Let's look at 6 crystals that contain bismuth. We use UPET with PET-OMat-S to calculate their longitudinal speed of sound and shear modulus, and the table sums them up.

| crystal | structure | longitudinal speed of sound (km/s) | shear modulus (GPa) |
|---|---|---|---|
| Th2Sn3Bi3 | R-3m | 2.9 | 17.46 |
| Cr2TlBiO6 | Pmm2 | 3.9 | 35.68 |
| NbAg2BiO6 | R-3 | 5.2 | 54.66 |
| In2Cu2Bi | P3m1 | 2.9 | 10.50 |
| K2AgBi | Cmcm | 2.4 | 8.53 |
| Mn2AlBi | Pmn2_1 | 3.2 | 24.38 |

The shear modulus runs from 8.53 GPa for K2AgBi up to 54.66 GPa for NbAg2BiO6. The table shows a clear tendency. Crystals whose longitudinal speed of sound is higher mostly have a shear modulus that is higher too.